The following table holds calculated minimum optical phonon frequency and volume per atom for 17 crystals of space group I-42m. SevenNet 0.13.0 was used with SevenNet-l3i5 for all of them.

```
crystal     min. optical phonon at Γ (cm⁻¹)  volume per atom (Å³)
YTiAl2O6                               −262                 9.775
YScAl2O6                               −231                 9.960
SrNbAl2O6                              −271                10.291
HfAl2PbO6                              −216                10.485
SrTi2PbO6                              −157                12.364
NaScSn2O6                              −242                12.424
NaScHf2O6                              −224                12.526
SrRu2PbO6                               −87                12.641
BaSrRu2O6                               −26                13.052
BaRu2PbO6                               −55                13.093
NaLaSn2O6                              −137                13.328
RbLaSn2O6                              −106                14.002
ZrPbBi2O6                              −259                16.270
TlAg2AsO4                               −26                16.812
Hf3NbS8                                  18                20.349
SrCdPb2S6                              −149                28.054
NaMn2InSe4                               50                28.563
```

As a rule, a larger volume per atom goes with a higher minimum optical phonon frequency in this table. Not every pair follows the trend. For SrCdPb2S6, the volume per atom is 28.054 Å³ and the minimum optical phonon frequency is −149 cm⁻¹. For BaSrRu2O6, they are 13.052 Å³ and −26 cm⁻¹. So SrCdPb2S6 has the larger volume per atom but the lower minimum optical phonon frequency.

ZrPbBi2O6 and SrTi2PbO6 also depart from the tendency: ZrPbBi2O6 has the larger volume per atom (16.270 Å³ against 12.364 Å³), yet its minimum optical phonon frequency is lower (−259 cm⁻¹ against −157 cm⁻¹). The volume per atom ranges from 9.775 Å³ for YTiAl2O6 to 28.563 Å³ for NaMn2InSe4. Check the phonon table for negative frequencies. Each one stands for an imaginary frequency. Their presence means that this form of the structure is not stable.